Tabulated density of states near the Fermi level and density for crystals of space group Pmn2_1

The table that follows gives calculated values of density of states near the Fermi level and density for 7 crystals of space group Pmn2_1. All calculations were run in the unnamed code with PBEsol.

```json
[
  {"crystal": "TiIrSi2", "DOS within 0.2 eV of the Fermi level (states/eV per atom)": 0.517, "density (g/cm³)": 8.88},
  {"crystal": "CoAgSn2", "DOS within 0.2 eV of the Fermi level (states/eV per atom)": 0.440, "density (g/cm³)": 9.12},
  {"crystal": "TiPtSi2", "DOS within 0.2 eV of the Fermi level (states/eV per atom)": 0.430, "density (g/cm³)": 8.77},
  {"crystal": "CoAgGe2", "DOS within 0.2 eV of the Fermi level (states/eV per atom)": 0.401, "density (g/cm³)": 8.54},
  {"crystal": "CoAgSi2", "DOS within 0.2 eV of the Fermi level (states/eV per atom)": 0.399, "density (g/cm³)": 6.75},
  {"crystal": "NiPdGe2", "DOS within 0.2 eV of the Fermi level (states/eV per atom)": 0.273, "density (g/cm³)": 8.86},
  {"crystal": "CoPtSiGe", "DOS within 0.2 eV of the Fermi level (states/eV per atom)": 0.215, "density (g/cm³)": 10.65}
]
```

No crystal in the table exceeds CoPtSiGe in density (10.65 g/cm³), and none falls below CoAgSi2 (6.75 g/cm³). The density gives little indication of the density of states near the Fermi level here. Of the crystals listed, 3 contain silver. Their mean density is 8.14 g/cm³, against 9.29 g/cm³ for the remainder.